# Degree of spin polarisation near the Fermi level, density and density of states near the Fermi level of crystals of space group P2/m

Here we turn to 7 crystals of space group P2/m, whose degree of spin polarisation near the Fermi level, density and density of states near the Fermi level were calculated with PBE. All calculations were made in the unnamed plane-wave code, and the table below sets out the results.

| crystal | degree of spin polarisation (%) | density (g/cm³) | DOS within 0.2 eV of the Fermi level (states/eV per atom) |
|---|---|---|---|
| Co2Cu | 71.11 | 8.907 | 1.12 |
| MnFe2Ni | 26.51 | 8.605 | 1.53 |
| NaFe2S4 | 95.99 | 3.345 | 0.70 |
| Mn3FeSb4 | 27.09 | 7.492 | 0.80 |
| LiCo2O4 | 89.38 | 4.705 | 0.55 |
| Fe2NiAu | 61.56 | 11.455 | 0.86 |
| CoCu | 60.20 | 8.884 | 0.86 |

Of all the crystals in the table, Fe2NiAu has the highest density, 11.455 g/cm³, and NaFe2S4 the lowest, 3.345 g/cm³. On the whole, the density of states near the Fermi level is higher where the density is higher. This is a tendency, not a strict law. The tendency does not hold for Fe2NiAu and MnFe2Ni. Here the crystal with the higher density, Fe2NiAu (11.455 g/cm³ against 8.605 g/cm³), has the lower density of states near the Fermi level: 0.86 states/eV per atom against 1.53 states/eV per atom.

The densities here are likely slightly too low, since PBE usually gives volumes slightly larger than measured.